Progress table: lattice parameter a and density of crystals of space group R3m that contain carbon

I have now computed lattice parameter a and density for 12 crystals of space group R3m that contain carbon with vdW-DF-cx, running SIESTA 5.4.2, and the results are collected in the following table.

| crystal | a (Å) | density (g/cm³) |
|---|---|---|
| SnB4C2 | 2.7886 | 4.65 |
| TaSi3SnC3 | 3.0984 | 6.48 |
| SiC | 3.1024 | 3.15 |
| Si3GeSnC3 | 3.1052 | 4.53 |
| HfSi3SnC3 | 3.1300 | 6.23 |
| Si3SnPbC3 | 3.1482 | 6.05 |
| TaSiC2 | 3.2090 | 7.81 |
| Al4SnC2 | 3.2692 | 3.79 |
| HfSiC2 | 3.3076 | 7.23 |
| ZrSiC2 | 3.3125 | 4.43 |
| In4SnC2 | 3.5983 | 6.56 |
| SiSn3C | 3.7178 | 5.58 |

As far as these results go, there is no clear link between density and lattice parameter a. I find the largest lattice parameter a for SiSn3C, at 3.7178 Å, and the smallest lattice parameter a for SnB4C2, at 2.7886 Å.

Calculations of this kind do not show whether all of these crystals can be made, and some of them exist only on paper.